Below are the net spin moment per atom, density of states near the Fermi level and energy above the bulk of 11 sheets that contain selenium, all calculated in VASP 6.6.1 at the rev-vdW-DF2 level.

| crystal | form | net moment per atom (μB) | DOS within 0.2 eV of the Fermi level (states/eV per atom) | energy above the bulk (J/m²) |
|---|---|---|---|---|
| CoBi2Se4 | single layer | 0.14 | 0.36 | 0.33 |
| MnSeS | single layer | 0.90 | 0.43 | 0.35 |
| TiMnSe3 | 2 layers | 0.94 | 0.66 | 0.41 |
| CrTeSe | 3 layers | 0.78 | 0.54 | 0.47 |
| TaCrSe4 | single layer | 0.43 | 0.37 | 0.36 |
| FeBi2Se4 | 2 layers | 0.57 | 0.54 | 0.31 |
| MnPSe3 | single layer | 0.91 | 0.41 | 0.30 |
| VFe2Se4 | single layer | 0.89 | 0.65 | 0.41 |
| Fe2TeSe | 4 layers | 0.88 | 0.74 | 0.47 |
| Mn2TeSe | 2 layers | 0.71 | 0.65 | 0.42 |
| VSnSe2S2 | single layer | 0.12 | 0.46 | 0.36 |

Broadly, density of states near the Fermi level and energy above the bulk rise together, so a higher density of states near the Fermi level usually means a higher energy above the bulk. The trend fails for FeBi2Se4 against TaCrSe4. With the higher density of states near the Fermi level (0.54 states/eV per atom against 0.37 states/eV per atom), FeBi2Se4 has the lower energy above the bulk (0.31 J/m² against 0.36 J/m²). At the extremes of density of states near the Fermi level stand Fe2TeSe with 0.74 states/eV per atom and CoBi2Se4 with 0.36 states/eV per atom. The 3 crystals that contain tellurium average 0.64 states/eV per atom in density of states near the Fermi level, the others 0.48 states/eV per atom.